**Calculation record: work function and density of states near the Fermi level of films that contain silicon**

The table lists the calculated work function and density of states near the Fermi level of 8 films that contain silicon. All values were obtained with PBE in SIESTA. All calculations start from structures relaxed earlier with PBEsol.

| crystal | crystal structure | film | work function (eV) | DOS within 0.2 eV of the Fermi level (states/eV per atom) |
|---|---|---|---|---|
| FeMoSi2(001) | P2_1 | 4.7 Å | 3.725 | 0.866 |
| Y2Sc2Si3(11-20) | P-6m2 | 9.4 Å | 3.253 | 0.748 |
| ZrTiSi2(100) | Pmn2_1 | 5.6 Å | 3.645 | 0.540 |
| TiTa2Si6(001) | C222 | 19.7 Å | 3.945 | 0.485 |
| TiReSi(10-10) | P-62m | 19.5 Å | 4.264 | 0.466 |
| Ru2SiC(100) | P2_1 | 4.4 Å | 4.330 | 0.386 |
| PtSi(001) | Pnma | 11.9 Å | 4.641 | 0.299 |
| MgAl2Si2(11-20) | – | 8 Å, Al at the surface | 4.064 | 0.120 |

Across the table, the work function mostly decreases as the density of states near the Fermi level increases. The tendency does not hold for Ru2SiC(100) compared with MgAl2Si2(11-20). Although the density of states near the Fermi level of Ru2SiC(100) is higher, at 0.386 states/eV per atom against 0.120 states/eV per atom, its work function of 4.330 eV is larger than the 4.064 eV of MgAl2Si2(11-20).